Below, 6 films with (111) faces that contain indium are compared by their work function and mean nearest-neighbour distance. Every entry is a calculated result, obtained with PBEsol in GPAW.

```
crystal        crystal structure                     film  work function (eV)  mean nearest-neighbour distance (Å)
Li2InCd(111)                   –   8 Å, In at the surface                4.29                                 2.83
LuIn3(111)            Cu3Au type                    7.8 Å                4.05                                 3.13
Y2Al3In3(111)                  –  10 Å, Al at the surface                3.86                                 3.02
Sc3In(111)            Cu3Au type                    7.7 Å                3.81                                 3.11
Y2Mg3In3(111)                  –  10 Å, Mg at the surface                3.59                                 3.15
LaInCd2(111)                   –   8 Å, Cd at the surface                3.20                                 3.15
```

The work function and the mean nearest-neighbour distance tend to move in opposite directions. The tendency does not hold for LuIn3(111) and Y2Al3In3(111): LuIn3(111) has the larger work function, 4.05 eV against 3.86 eV, but a larger mean nearest-neighbour distance, 3.13 Å against 3.02 Å.